### Calculated minimum optical phonon frequency, Young's modulus and bulk modulus for crystals of space group Pmn2_1

Each row of the table is one of 10 crystals of space group Pmn2_1, and the columns give the minimum optical phonon frequency, Young's modulus and bulk modulus. These numbers were not measured but calculated, with PET-OMat-S in UPET.

| crystal | min. optical phonon at Γ (cm⁻¹) | Young's modulus (GPa) | bulk modulus (GPa) |
|---|---|---|---|
| VW2N3 | 100 | 467.3 | 355.5 |
| MnFeNi2P2 | 102 | 172.8 | 180.8 |
| HfPtSi2 | 73 | 135.4 | 158.3 |
| Ti2CoAuP2 | 65 | 120.7 | 132.4 |
| TiAl2Co | 122 | 114.9 | 127.0 |
| CoCuGe2 | 89 | 106.8 | 121.0 |
| Cr2AsP | 147 | 223.4 | 106.2 |
| AlNiPdBi | 63 | 79.8 | 103.1 |
| CoCuSn2 | 65 | 84.2 | 94.5 |
| CuAgAs2Se2 | 16 | 38.9 | 51.3 |

The crystal with the highest minimum optical phonon frequency is Cr2AsP (147 cm⁻¹), and the one with the lowest minimum optical phonon frequency is CuAgAs2Se2 (16 cm⁻¹). As a rule, crystals with a higher minimum optical phonon frequency also have a higher Young's modulus, though the rule does not hold in every case.

One exception is given by TiAl2Co and VW2N3, with values of minimum optical phonon frequency of 122 cm⁻¹ and 100 cm⁻¹ and values of Young's modulus of 114.9 GPa and 467.3 GPa. Here the crystal with the higher minimum optical phonon frequency, TiAl2Co, has the lower Young's modulus. The 3 crystals that contain copper have a mean minimum optical phonon frequency of 57 cm⁻¹, while the rest have a mean of 96 cm⁻¹. Looking only at the minimum optical phonon frequency, we could hardly tell VW2N3 (100 cm⁻¹) from MnFeNi2P2 (102 cm⁻¹). Their Young's modulus, however, is clearly different, with 467.3 GPa for VW2N3 and 172.8 GPa for MnFeNi2P2. We should add that whether every one of these crystals can be made is not something these calculations reveal. Some of them are only on paper.